Calculations with PET-OMat-S, run in UPET, gave the surface energy and mean nearest-neighbour distance of 11 films with (10-11) faces, which are listed in the table.

```
crystal,crystal structure,film,surface energy (J/m²),mean nearest-neighbour distance (Å)
GeBi2Te2Se2(10-11),R-3m,10.7 Å,0.115,2.7881
Sn4P3(10-11),R-3m,3.5 Å,0.413,2.6704
SrZn2Sb2(10-11),P-3m1,10.4 Å,0.449,2.8112
AgAu(10-11),R-3m,7.5 Å,0.802,2.8715
TiCo6Ge6(10-11),P6/mmm,3.8 Å,1.345,2.3193
Al3Ni2(10-11),R-3m,7.1 Å,1.407,2.4045
Hf2SeN2(10-11),P-3m1,8.4 Å,1.691,2.2047
AlGaFe3(10-11),R-3m,16.7 Å,1.734,2.4751
Co6MoSi6(10-11),P6/mmm,3.7 Å,1.837,2.2331
Fe4Co(10-11),R-3m,8.3 Å,2.646,2.4150
B6P(10-11),R-3m,9.5 Å,3.157,1.7564
```

Of the crystals in the table, B6P(10-11) had the highest surface energy, at 3.157 J/m², and GeBi2Te2Se2(10-11) the lowest surface energy, at 0.115 J/m². Across the table, the surface energy was generally lower for crystals whose mean nearest-neighbour distance was larger. Comparing AlGaFe3(10-11) with TiCo6Ge6(10-11) went against the tendency: the mean nearest-neighbour distance of AlGaFe3(10-11) was larger (2.4751 Å against 2.3193 Å), yet its surface energy was higher (1.734 J/m² against 1.345 J/m²). A further deviation appeared when Fe4Co(10-11) was compared with Hf2SeN2(10-11). The surface energy of Fe4Co(10-11) came out higher (2.646 J/m² against 1.691 J/m²), although Fe4Co(10-11) had the larger mean nearest-neighbour distance (2.4150 Å against 2.2047 Å).